**Survey of crystals of two elements: band gap and volume per atom**

This table gives calculated band gap and volume per atom for 8 crystals of two elements. The method is revM06, and the program is VASP.

| crystal | structure | band gap (eV) | volume per atom (Å³) |
|---|---|---|---|
| Ga2O3 | R-3c | 6.87 | 9.666 |
| HgSe | wurtzite | 1.25 | 29.526 |
| Al2O3 | R-3c | 10.64 | 8.390 |
| HgTe | wurtzite | 1.38 | 35.213 |
| YN | rock salt | 2.74 | 14.702 |
| HgS | wurtzite | 1.82 | 26.229 |
| Mg2C | antifluorite | 2.86 | 12.963 |
| Ca2C | antifluorite | 2.15 | 20.818 |

There is a tendency for the volume per atom to be smaller in crystals whose band gap is larger. The tendency does not hold for HgTe and HgSe. The band gap of HgTe is larger (1.38 eV against 1.25 eV), but its volume per atom is larger (35.213 Å³ against 29.526 Å³).